For 6 point defects in crystals that contain rubidium, the maximum gap near the Fermi level and change in volume per atom were calculated with PBE using SIESTA. The values are given below.

```
crystal,crystal structure,defect,max. gap near the Fermi level (eV),change in volume (%)
RbKSn2O3,R-3m,"25% Sb, +1% biaxial strain in the (0001) plane",0.9,-1.47
Rb2Ca2SbAs,P4mm,"12.5% Ba, +1.5% biaxial strain in the (001) plane",1.2,0.12
RbNaH2,P4/mmm,"Cs-doped, cell of 32 atoms",1.9,2.17
RbNaH2O2,Pm,"Ag-doped, cell of 36 atoms",2.4,-6.29
RbLi2H3,P-3m1,12.5% Mg,2.5,-0.32
RbLuO2,R-3m,14.3% Hf,3.5,-0.93
```

The smallest maximum gap near the Fermi level is obtained for RbKSn2O3 with 25% Sb (0.9 eV) and the largest maximum gap near the Fermi level for RbLuO2 with 14.3% Hf (3.5 eV). The values of change in volume per atom show no clear dependence on maximum gap near the Fermi level here.